## Crystals of space group R3m: calculated minimum optical phonon frequency, density of states near the Fermi level and elastic constant C33

The table below lists the minimum optical phonon frequency, density of states near the Fermi level and elastic constant C33 of 6 crystals of space group R3m, all calculated with GFN1-xTB in tblite.

```
crystal    min. optical phonon at Γ (cm⁻¹)  DOS within 0.2 eV of the Fermi level (states/eV per atom)  C33 (GPa)
Si2Ge7Sn                              30.1                                                      0.068        125
Si5Ge2Pb                              30.8                                                      0.209        117
Si6SnC                                67.8                                                      0.275        161
GeSnC8                                79.5                                                      0.390        526
NbMoS4                                19.7                                                      0.746         92
NbSi3Ge3C                             56.1                                                      1.630        142
```

As a rule, though not without exceptions, a higher minimum optical phonon frequency goes together with a higher elastic constant C33 in this table. A case that runs against it is Si5Ge2Pb, whose minimum optical phonon frequency of 30.8 cm⁻¹ exceeds the 30.1 cm⁻¹ of Si2Ge7Sn, while its elastic constant C33 of 117 GPa is lower than the value for Si2Ge7Sn, 125 GPa. The elastic constant C33 ranges from 92 GPa for NbMoS4 up to 526 GPa for GeSnC8. Averaging the elastic constant C33 over the 3 crystals that contain carbon gives 276 GPa, compared with 111 GPa for the rest.